### Computed density, lattice parameter a and Fermi velocity of crystals of the Cu3Au type

Tabulated are calculated density, lattice parameter a and Fermi velocity (PW91, SIESTA 5.4.2) for 12 crystals of the Cu3Au type. Mean atomic masses derive from the chemical formulas, not from the calculations.

| crystal | density (g/cm³) | a (Å) | mean Fermi velocity (×10⁵ m/s) | mean atomic mass (u) |
|---|---|---|---|---|
| Mn3Si | 6.9 | 3.60 | 1.89 | 48.22 |
| TaAg3 | 11.7 | 4.16 | 2.13 | 126.14 |
| MnNi3 | 8.5 | 3.56 | 2.87 | 57.75 |
| FeCo3 | 8.7 | 3.55 | 3.20 | 58.16 |
| MnPd3 | 10.3 | 3.93 | 3.54 | 93.55 |
| TiRh3 | 10.4 | 3.85 | 4.04 | 89.15 |
| MnPt3 | 17.4 | 3.93 | 4.16 | 160.04 |
| HfRh3 | 13.1 | 3.95 | 4.21 | 121.81 |
| ZrRu3 | 10.5 | 3.96 | 4.51 | 98.61 |
| NbRh3 | 11.3 | 3.90 | 5.04 | 100.41 |
| MnZn3 | 7.8 | 3.76 | 5.34 | 62.77 |
| LuAl3 | 5.8 | 4.19 | 7.42 | 63.98 |

Mean atomic mass and lattice parameter a tend to increase together across the table. MnPt3 and LuAl3 run against this trend. The mean atomic mass of MnPt3 is higher (160.04 u against 63.98 u), but its lattice parameter a is smaller (3.93 Å against 4.19 Å). Among these crystals, LuAl3 shows the largest lattice parameter a and FeCo3 the smallest, with 4.19 Å and 3.55 Å.